Calculated work function and maximum atomic spin moment of films that contain cobalt

Using AM05 as implemented in SIESTA 5.4.2, we computed the work function and maximum atomic spin moment of 9 films that contain cobalt. The table below summarizes these values. Before these calculations, the structures had been relaxed with PBE.

\begin{tabular}{lrrrr}
\hline
crystal & crystal structure & film & work function (eV) & max. spin moment of an atom (μB) \\
\hline
Co3W(0001) & P6\_3/mmc & 6.1 Å & 4.801 & 0.717 \\
Al6Co2Cu4Pt3(001) & – & 13 Å, Co at the surface & 3.927 & 0.772 \\
Fe3Co2Sb10(001) & – & 8 Å, Co at the surface & 4.216 & 1.482 \\
CoRh(11-20) & R-3m & 5.3 Å & 4.167 & 2.058 \\
CoPd3(111) & Cu3Au type & 8.9 Å & 5.005 & 2.147 \\
Fe2CoNi2(001) & – & 13 Å, Co at the surface & 3.929 & 2.719 \\
Fe2CoNi(110) & P4/mmm & 6.2 Å & 4.549 & 2.930 \\
Fe4Co(001) & I4/mmm & 21.4 Å & 3.445 & 3.070 \\
FeCoPd(100) & I4mm & 5.6 Å & 4.293 & 3.112 \\
\hline
\end{tabular}

Across these crystals, knowing the work function says little about the maximum atomic spin moment. With an almost equal work function, 3.927 eV for Al6Co2Cu4Pt3(001) and 3.929 eV for Fe2CoNi2(001), the two crystals still differ clearly in their maximum atomic spin moment: 0.772 μB against 2.719 μB. The mean maximum atomic spin moment is 2.663 μB among the 5 crystals that contain iron and 1.423 μB among the rest. Among these crystals, FeCoPd(100) has the largest maximum atomic spin moment at 3.112 μB, while Co3W(0001) has the smallest at 0.717 μB.